# Calculated volume per atom, elastic constant C33, elastic constant C44 and elastic constant C12 for crystals of space group P3m1

Here you find calculated volume per atom, elastic constant C33, elastic constant C44 and elastic constant C12 for 12 crystals of space group P3m1. The method is SevenNet-0, and the program is SevenNet.

| crystal | volume per atom (Å³) | C33 (GPa) | C44 (GPa) | C12 (GPa) |
|---|---|---|---|---|
| NbSi7C8 | 10.93 | 406.13 | 85.9 | 138.04 |
| Fe8W3Mo | 12.16 | 400.34 | 69.3 | 231.27 |
| TiNb2Co8W | 12.47 | 295.48 | 33.9 | 178.54 |
| TiTaNb2Co8 | 12.66 | 294.95 | 34.3 | 179.86 |
| Ni2RhMo | 13.18 | 412.33 | 46.0 | 282.86 |
| HfCdN2 | 13.81 | 238.80 | 27.4 | 117.33 |
| ZnIn6SiN8 | 14.69 | 212.53 | 48.6 | 96.75 |
| LaYO3 | 15.30 | 146.00 | 54.5 | 133.42 |
| Be3HgS4 | 17.00 | 155.36 | 27.0 | 37.25 |
| InNi2AuBi | 18.86 | 109.27 | 16.8 | 100.53 |
| Li6AlIn5 | 19.82 | 52.59 | 4.0 | 29.52 |
| GaInBAs3 | 21.79 | 119.95 | 17.7 | 42.88 |

Compare the volume per atom and elastic constant C33 columns. Mostly, where the volume per atom is larger, the elastic constant C33 is lower. Take Ni2RhMo and Fe8W3Mo. The volume per atom of Ni2RhMo is larger (13.18 Å³ vs. 12.16 Å³), but its elastic constant C33 is higher (412.33 GPa vs. 400.34 GPa). This goes against the trend. Split the table into two groups. The 4 crystals that contain indium have a mean volume per atom of 18.79 Å³. The rest have a mean of 13.44 Å³. Of all crystals in the table, GaInBAs3 has the largest volume per atom (21.79 Å³). NbSi7C8 has the smallest volume per atom (10.93 Å³).

Whether all of these crystals can be made is not clear from these calculations. Some of them exist only on paper.